Point defects in crystals that contain arsenic: distance to the site's neighbours and change in volume per atom

Calculations with PET-OMat-S in UPET 0.3.1 gave the distance to the site's neighbours and change in volume per atom of 13 point defects in crystals that contain arsenic, which are collected in this table.

```
crystal     crystal structure                      defect  mean distance to neighbours (Å)  change in volume (%)
GaAlAs2                    Cm                    16.7% Ge                             2.52                  0.70
Al3Sb2As                 P3m1  Ge-doped, cell of 24 atoms                             2.65                  0.25
Al2In5AsP6               Imm2                      20% Sn                             2.59                  1.35
GaIn5As4P2                 Pm  Sn-doped, cell of 24 atoms                             2.65                  0.70
TaNbAsP                  Imm2                      20% Si                             2.59                  0.60
AlBAs2                  P-4m2                    6.25% Si                             2.42                  1.29
CuAgAs2Te2             Pmn2_1  Br-doped, cell of 24 atoms                             2.81                  0.00
In6SbAs2P3               P31m                    5.56% Pb                             2.77                  1.24
Al4As3P                  Amm2                     16.7% C                             2.03                 −8.04
GaBAs2                  P-4m2  Si-doped, cell of 32 atoms                             2.43                  2.80
Ga3SbAsP                 P3m1                    11.1% Te                             2.72                  0.31
Sr2AgPtAs2              P-6m2  Mg-doped, cell of 24 atoms                             2.53                  0.43
ZrCuSiAs               P4/nmm   P-doped, cell of 32 atoms                             2.58                 −0.82
```

Sorting the crystals by change in volume per atom did not bring the distances to the site's neighbours into any clear order. A mean distance to the site's neighbours of 2.71 Å was found for the 3 crystals that contain antimony, compared with 2.52 Å for the remaining ones. The calculated distance to the site's neighbours was largest for Br-doped CuAgAs2Te2 (2.81 Å) and smallest for Al4As3P with 16.7% C (2.03 Å).